For 16 crystals that contain silicon, the minimum direct gaps were calculated with r2SCAN, using VASP, and the results are collected in the following table. Before the present calculations, all structures were relaxed with PBE. Of the quantities listed, only the mean atomic mass is obtained from the formula rather than from the calculations.

```
crystal             mean atomic mass (u)  minimum direct gap (eV)
SiO2 (P2_13)                       20.03                    6.214
SiO2 (fluorite)                    20.03                    2.606
Mg2SiO4 (I4/mmm)                   20.10                    5.070
Al2SiO5 (P-1)                      20.26                    6.226
TiSiO4 (P-6m2)                     23.32                    4.316
MgZnSi2O6 (Pmc2_1)                 24.18                    5.186
ScNbSi2O8 (I-4m2)                  26.84                    3.429
Si3Ge3N8 (P-6)                     29.59                    3.552
CrSi2 (P6_422)                     36.06                    0.755
SiTeO4 (Cmmm)                      36.61                    1.157
Cr2MoSi6 (C222)                    40.94                    0.626
ZrHfSiO6 (P3m1)                    43.75                    2.863
Cd2SiO4 (I4/mmm)                   45.27                    2.302
ZrHf2SiO8 (Cmm2)                   50.36                    3.139
SiGe (Pmma)                        50.36                    0.834
SiGe5 (Imm2)                       65.21                    0.547
```

Al2SiO5 shows the largest minimum direct gap in the table (6.226 eV), while the smallest belongs to SiGe5 (0.547 eV). In general, a higher mean atomic mass goes together with a smaller minimum direct gap. Not every pair follows this pattern. For ZrHf2SiO8 the mean atomic mass is 50.36 u and for CrSi2 it is 36.06 u, so ZrHf2SiO8 has the higher mean atomic mass, yet the minimum direct gap of ZrHf2SiO8, 3.139 eV, is larger than the 0.755 eV of CrSi2. With mean atomic mass values of 20.03 u and 20.10 u, SiO2 (fluorite) and Mg2SiO4 are close in this respect. Their minimum direct gaps, 2.606 eV and 5.070 eV, are not.